# Calculated density and volume per atom of crystals that contain gold

We computed the density and volume per atom of 11 crystals that contain gold at the PBE+D3(BJ) level in Quantum ESPRESSO, and the table gathers the values.

| crystal | structure | density (g/cm³) | volume per atom (Å³) |
|---|---|---|---|
| AuSb2 | fluorite | 9.368 | 26.03 |
| AuI | P4_2/ncm | 8.602 | 31.26 |
| CdAu | NiAs type | 11.699 | 21.96 |
| AuO2 | Cmcm | 9.176 | 13.81 |
| Au4AsF | P-43m | 10.081 | 24.21 |
| AgAu | P4/mmm | 14.904 | 16.98 |
| AuSn4 | Ccce | 8.865 | 25.17 |
| AuSbSe2 | P4mm | 8.182 | 24.18 |
| Au4PF | P-43m | 10.313 | 22.48 |
| AuBiCl4 | Cmmm | 5.290 | 28.65 |
| Au4Ge3 | R-3m | 12.931 | 18.45 |

On the whole, the density falls as the volume per atom rises. One exception is given by AuSb2 and AuSbSe2: the volume per atom is larger for AuSb2 (26.03 Å³) than for AuSbSe2 (24.18 Å³), while the density is higher for AuSb2 (9.368 g/cm³) than for AuSbSe2 (8.182 g/cm³). Comparing AuSb2 with AuSbSe2, the first has more volume per atom but still the higher density. This follows from its heavier atoms, with a mean mass of 146.8 u rather than 119.2 u. Looking at the volume per atom, the largest value belongs to AuI (31.26 Å³) and the smallest to AuO2 (13.81 Å³).